# Crystals that contain cadmium: lattice thermal conductivity at 300 K and density

Below are lattice thermal conductivity at 300 K and density for 12 crystals that contain cadmium. Every value is a calculated result. The calculations used PET-MAD-S 1.6+D3(BJ) and were run in UPET 0.3.1.

| crystal | structure | lattice thermal conductivity at 300 K (W/(m K)) | density (g/cm³) |
|---|---|---|---|
| Zn2CdHgSe4 | R3m | 1.06 | 6.2 |
| CdI2 | R-3m | 1.19 | 5.7 |
| Cd3Hg2Te5 | R3m | 1.22 | 6.6 |
| Zn2CdHgS4 | R3m | 1.23 | 5.4 |
| ZnCd4Te3Se2 | R3m | 3.18 | 5.7 |
| Zn2Cd3Te5 | R3m | 3.73 | 5.8 |
| MgCdTe2 | P3m1 | 4.99 | 4.8 |
| CdTe | zinc blende | 5.43 | 5.8 |
| Ga2CdS4 | I-4 | 7.26 | 4.0 |
| Zn2CdSe3 | Imm2 | 8.04 | 5.5 |
| CdS | wurtzite | 11.24 | 4.8 |
| Zn2CdS3 | Imm2 | 11.37 | 4.5 |

Crystals with a higher density mostly have a lower lattice thermal conductivity at 300 K. CdTe and Zn2CdHgS4 are an example of an exception. Although the density of CdTe is higher, at 5.8 g/cm³ against 5.4 g/cm³, its lattice thermal conductivity at 300 K is higher, at 5.43 W/(m K) against 1.23 W/(m K). The mean lattice thermal conductivity at 300 K is 1.17 W/(m K) for the 3 crystals that contain mercury and 6.27 W/(m K) for all others.